### Comparing elemental crystals by Drude plasma energy, mean nearest-neighbour distance and Debye temperature

Below you will find 8 elemental crystals. Their Drude plasma energy, mean nearest-neighbour distance and Debye temperature were calculated with PBEsol, and GPAW was the program used.

| crystal | structure | Drude plasma energy (eV) | mean nearest-neighbour distance (Å) | elastic Debye temperature (K) |
|---|---|---|---|---|
| Ir | fcc | 10.7 | 2.7069 | 448.3 |
| Ba | bcc | 3.0 | 4.2340 | 108.8 |
| Mg | hcp | 7.7 | 3.1634 | 393.6 |
| Ca | fcc | 4.2 | 3.8603 | 218.6 |
| Fe | bcc | 6.9 | 2.4271 | 525.7 |
| Ir | hcp | 9.4 | 2.7050 | 366.5 |
| Ag | P6_3/mmc | 8.9 | 2.8629 | 235.4 |
| Be | hcp | 5.7 | 2.2134 | 1474.5 |

Looking down the column, Be has the highest Debye temperature in the table (1474.5 K), while Ba has the lowest (108.8 K). As a general pattern, the Debye temperature tends to be lower where the mean nearest-neighbour distance is larger. Some crystals may not follow it. Looking closely, Ir (fcc) and Ir (hcp) do not fit the pattern. The mean nearest-neighbour distance is 2.7069 Å for Ir (fcc) and 2.7050 Å for Ir (hcp), while the Debye temperature is 448.3 K for Ir (fcc) and 366.5 K for Ir (hcp), so the Debye temperature of Ir (fcc) is higher.